All values in the table come from SevenNet-0 calculations in SevenNet, and they cover the shear modulus, Debye temperature and mean nearest-neighbour distance of 11 crystals that contain calcium.

```
crystal             structure  shear modulus (GPa)  elastic Debye temperature (K)  mean nearest-neighbour distance (Å)
CaCuAuSn2                 P-1                   10                            132                                 2.76
CaCu2Sn2                 C2/m                   14                            182                                 2.72
Ca8BiSb3O2               Amm2                   22                            257                                 2.70
SrCaCr2O4              I4/mmm                   50                            464                                 2.18
CaRuO3       cubic perovskite                   41                            412                                 2.13
CaCdSn2O6                  R3                   47                            393                                 2.12
CaTa4Sn3O14              R-3m                   76                            444                                 2.08
CaMg2CdO4                  Cm                   26                            365                                 2.05
CaTa2O6              P4_2/mnm                   70                            447                                 2.04
Cs2CaV4O12             P4/mmm                   15                            270                                 1.92
SrCaMg2O8                 P-1                   33                            446                                 1.75
```

Crystals with a higher shear modulus mostly have a higher Debye temperature as well, though not in every case. Against this, CaCdSn2O6 has a higher shear modulus than SrCaMg2O8 (47 GPa against 33 GPa), while its Debye temperature is lower: 393 K against 446 K. Another case is CaTa4Sn3O14, which has a higher shear modulus than SrCaCr2O4 (76 GPa vs. 50 GPa) and still ends up with a lower Debye temperature: 444 K, compared with 464 K for SrCaCr2O4.